Work function, surface energy and density of states near the Fermi level for films with (100) faces

Listed below are 11 films with (100) faces. For each, the work function, surface energy and density of states near the Fermi level were calculated with LDA, using Quantum ESPRESSO.

| crystal | crystal structure | film | work function (eV) | surface energy (J/m²) | DOS within 0.2 eV of the Fermi level (states/eV per atom) |
|---|---|---|---|---|---|
| Cu2IN(100) | I-4m2 | 5.3 Å | 5.4 | 0.564 | 0.585 |
| Co3Pd4(100) | C2/m | 15.7 Å | 5.1 | 2.204 | 1.118 |
| WMoN2(100) | Pnnm | 4.9 Å | 5.0 | 2.261 | 0.451 |
| TiTaSi4(100) | Pmma | 5.3 Å | 4.8 | 1.850 | 0.414 |
| Ru5Si3(100) | Pbam | 7.8 Å | 4.7 | 2.907 | 0.862 |
| InPd2As(100) | Pmn2_1 | 5.3 Å | 4.7 | 1.294 | 0.433 |
| Sn(100) | I4_1/amd | 8.7 Å | 4.5 | 0.602 | 0.547 |
| TaAl2Ni(100) | I-4m2 | 9.4 Å | 4.5 | 2.111 | 0.720 |
| WMo(100) | Cmmm | 7.8 Å | 4.4 | 4.182 | 1.258 |
| Nb2W2Mo(100) | C2/m | 6.5 Å | 3.8 | 3.254 | 1.032 |
| ZrTiN(100) | Pmn2_1 | 6.3 Å | 3.3 | 2.691 | 1.021 |

The largest value of the density of states near the Fermi level is 1.258 states/eV per atom, for WMo(100). The smallest is 0.414 states/eV per atom, for TiTaSi4(100). As a rule, a higher surface energy comes with a higher density of states near the Fermi level. The trend is clear but not strict. TiTaSi4(100) and Cu2IN(100) form an exception. The surface energy of TiTaSi4(100) is 1.850 J/m², against 0.564 J/m² for Cu2IN(100). The density of states near the Fermi level of TiTaSi4(100) is 0.414 states/eV per atom, which is lower than the 0.585 states/eV per atom of Cu2IN(100). The comparison of Ru5Si3(100) with Co3Pd4(100) gives another counterexample. For surface energy, the values are 2.907 J/m² for Ru5Si3(100) and 2.204 J/m² for Co3Pd4(100), so the surface energy of Ru5Si3(100) is higher. For density of states near the Fermi level, the values are 0.862 states/eV per atom for Ru5Si3(100) and 1.118 states/eV per atom for Co3Pd4(100), so the density of states near the Fermi level of Ru5Si3(100) is lower.